Calculated lattice parameter c, volume per atom and density of crystals of space group P4/mmm that contain nitrogen

Listed below are 6 crystals of space group P4/mmm that contain nitrogen with their lattice parameter c, volume per atom and density, all calculated with RPBE using Quantum ESPRESSO.

```
crystal   c (Å)  volume per atom (Å³)  density (g/cm³)
ZrHfN2   4.5877                12.082           10.230
HfTiN2   4.4312                10.967            9.629
HfGeN2   4.6408                12.192            9.505
ZrMoN2   4.4938                11.264            7.931
ScInN2   4.6848                12.520            6.226
YScN2    4.7487                13.473            4.988
```

Without exception, ranking by the lattice parameter c reproduces the ranking by the volume per atom.